Crystals that contain yttrium and their band gap and formation energy

For this table we took 10 crystals that contain yttrium and ran PBEsol calculations in CP2K to get their band gap and formation energy. Mean atomic mass was taken straight from the formula rather than from the calculations.

| crystal | structure | mean atomic mass (u) | band gap (eV) | formation energy (eV/atom) |
|---|---|---|---|---|
| YPb2 | Cmce | 167.8 | 0.00 | −0.31 |
| Y2Sc3N5 | C2/m | 38.3 | 0.00 | −2.01 |
| YGa2 | P6/mmm | 76.1 | 0.00 | −0.74 |
| Y4PTe3 | Pm-3m | 96.2 | 0.00 | −1.38 |
| LuY2B6 | R-3m | 46.4 | 0.00 | −0.68 |
| Y3Sc2AlN6 | Cm | 39.0 | 0.16 | −1.79 |
| Y3ScGaInN6 | Cm | 48.4 | 1.00 | −1.24 |
| K2Y2SO3 | Pm | 42.0 | 2.67 | −2.57 |
| YTaSiGeO8 | I-4m2 | 41.5 | 3.46 | −2.71 |
| YAlO3 | I4/mcm | 32.8 | 3.62 | −3.40 |

There was a rough trend the other way round: a larger band gap tended to come with a lower formation energy. Y3ScGaInN6 and Y2Sc3N5 were among the cases that broke the trend. With 1.00 eV, Y3ScGaInN6 had a band gap that was larger than the 0.00 eV of Y2Sc3N5, and still its formation energy of −1.24 eV/atom was higher than the −2.01 eV/atom of Y2Sc3N5. Among the 3 crystals that contain oxygen, the average band gap was 3.25 eV, against 0.17 eV among all the others. Band gaps from PBEsol tend to be smaller than the measured ones.